Results for crystals of space group I4/mmm, maximum atomic spin moments

With PW91 in FLEUR, the maximum atomic spin moments were calculated for 11 crystals of space group I4/mmm. The results are listed in the table. Before these calculations, the structures had been relaxed with PBE. No calculation gives the mean atomic mass. It is read from the formula.

<table>
<tr><th>crystal</th><th>max. spin moment of an atom (μB)</th><th>mean atomic mass (u)</th></tr>
<tr><td>EuFe2As2</td><td>6.659</td><td>82.70</td></tr>
<tr><td>EuNi2As2</td><td>6.626</td><td>83.84</td></tr>
<tr><td>EuRh2As2</td><td>6.703</td><td>101.52</td></tr>
<tr><td>Fe2Pd</td><td>2.806</td><td>72.70</td></tr>
<tr><td>Fe</td><td>1.541</td><td>55.84</td></tr>
<tr><td>SrCo2P2</td><td>0.381</td><td>53.49</td></tr>
<tr><td>SrMnPb2</td><td>3.835</td><td>139.24</td></tr>
<tr><td>EuCo2As2</td><td>6.648</td><td>83.93</td></tr>
<tr><td>CrN</td><td>2.214</td><td>33.00</td></tr>
<tr><td>SrCo2As2</td><td>0.502</td><td>71.07</td></tr>
<tr><td>Fe2PdPt</td><td>2.991</td><td>103.30</td></tr>
</table>

- On the whole, the mean atomic mass is higher in crystals whose maximum atomic spin moment is larger. The trend is not without exceptions.
- EuFe2As2 is an exception. Its maximum atomic spin moment is larger than that of Fe2PdPt (6.659 μB against 2.991 μB). Yet its mean atomic mass, 82.70 u, is lower than that of Fe2PdPt, 103.30 u.
- EuRh2As2 and SrMnPb2 form a further exception. Maximum atomic spin moment: 6.703 μB for EuRh2As2, 3.835 μB for SrMnPb2. So the larger maximum atomic spin moment belongs to EuRh2As2. Mean atomic mass: 101.52 u for EuRh2As2, 139.24 u for SrMnPb2. Against the tendency, the mean atomic mass of EuRh2As2 is lower.